## Calculated values of density of states near the Fermi level and work function across films with (001) faces

For 9 films with (001) faces, we calculated the density of states near the Fermi level and work function with PBEsol, using SIESTA 5.4.2, and the results are collected in the table below. All structures had previously been relaxed with PBE, a different method from the one used for the properties.

```
crystal,crystal structure,film,DOS within 0.2 eV of the Fermi level (states/eV per atom),work function (eV)
ZrHf2CN2(001),I4/mmm,20.8 Å,0.2,2.46
ZrN(001),rock salt,11.5 Å,0.3,2.24
CuAgSn(001),I4/mmm,12.8 Å,0.3,4.28
GaW4S8(001),F-43m,4.9 Å,0.4,4.37
TaNb2C3(001),Immm,14.3 Å,0.4,3.76
Ta2WSi6(001),C222,19.7 Å,0.5,4.06
FeCoMo(001),–,"12 Å, Mo at the surface",1.2,5.17
Ni2Cu3(001),Immm,6.3 Å,1.2,4.12
Ni3Pd2(001),Immm,20.3 Å,1.8,4.58
```

Crystals with a larger work function tend to have a higher density of states near the Fermi level as well. An exception is CuAgSn(001): its work function is larger than that of TaNb2C3(001) (4.28 eV against 3.76 eV), yet its density of states near the Fermi level is lower (0.3 states/eV per atom against 0.4 states/eV per atom). The work function of Ta2WSi6(001) (4.06 eV) is close to that of Ni2Cu3(001) (4.12 eV), whereas their density of states near the Fermi level is clearly different (0.5 states/eV per atom and 1.2 states/eV per atom). Among these crystals, Ni3Pd2(001) has the highest density of states near the Fermi level at 1.8 states/eV per atom, while ZrHf2CN2(001) has the lowest at 0.2 states/eV per atom.